Using GPAW and r2SCAN, we calculated the formation energy and volume per atom for 8 crystals of four elements, and the table shows the results.

<table>
<tr><th>crystal</th><th>formation energy (eV/atom)</th><th>volume per atom (Å³)</th></tr>
<tr><td>ZnCdSn2As4 (I-4)</td><td>−0.2332</td><td>26.68</td></tr>
<tr><td>TiNbWC3 (P3m1)</td><td>−0.5647</td><td>10.56</td></tr>
<tr><td>Al2GaIn5Se8 (C2)</td><td>−0.6697</td><td>26.69</td></tr>
<tr><td>ScCdSbS (R3m)</td><td>−0.7836</td><td>30.19</td></tr>
<tr><td>Nb2CrMoN2 (P4mm)</td><td>−0.8599</td><td>11.74</td></tr>
<tr><td>Na2CdSiS4 (I-42m)</td><td>−1.0495</td><td>24.25</td></tr>
<tr><td>HfTi3C2N2 (Pmmm)</td><td>−1.4868</td><td>10.48</td></tr>
<tr><td>Cs2SnBr5Cl (I4mm)</td><td>−1.6180</td><td>36.01</td></tr>
</table>

In this table, formation energy and volume per atom show no clear connection. No crystal in the table exceeds the volume per atom of Cs2SnBr5Cl, at 36.01 Å³, and none falls below that of HfTi3C2N2, at 10.48 Å³.

Calculations like these cannot tell us whether all of these crystals can actually be made, and some of them exist only on paper.